Computed mean nearest-neighbour distance and density of states near the Fermi level: films that contain lithium

For 9 films that contain lithium, mean nearest-neighbour distance and density of states near the Fermi level were calculated with PBEsol, using Quantum ESPRESSO.

| crystal | crystal structure | film | mean nearest-neighbour distance (Å) | DOS within 0.2 eV of the Fermi level (states/eV per atom) |
|---|---|---|---|---|
| CaLi2(100) | I4/mmm | 5.7 Å | 3.215 | 0.99 |
| Li5Mg(11-20) | P-6m2 | 6.1 Å | 2.962 | 0.62 |
| Li4Mg(100) | C2/m | 6.8 Å | 2.883 | 0.57 |
| Li5In4(0001) | P-3m1 | 8.8 Å | 2.851 | 0.28 |
| Li2MgTl(110) | Heusler | 7.1 Å | 2.825 | 0.37 |
| Li4Ag2PbSb(110) | – | 9 Å, Sb at the surface | 2.737 | 0.27 |
| LiPd(110) | CsCl type | 4.2 Å | 2.614 | 0.47 |
| LiAu(0001) | – | 10 Å, Au at the surface | 2.584 | 0.34 |
| Li2Pt(11-20) | P6/mmm | 10.4 Å | 2.460 | 0.26 |

The density of states near the Fermi level is highest for CaLi2(100), at 0.99 states/eV per atom, and lowest for Li2Pt(11-20), at 0.26 states/eV per atom. Crystals with a larger mean nearest-neighbour distance mostly have a higher density of states near the Fermi level as well. Li5In4(0001) does not fit this trend. Its mean nearest-neighbour distance is larger than that of LiPd(110) (2.851 Å against 2.614 Å), yet its density of states near the Fermi level is lower (0.28 states/eV per atom against 0.47 states/eV per atom).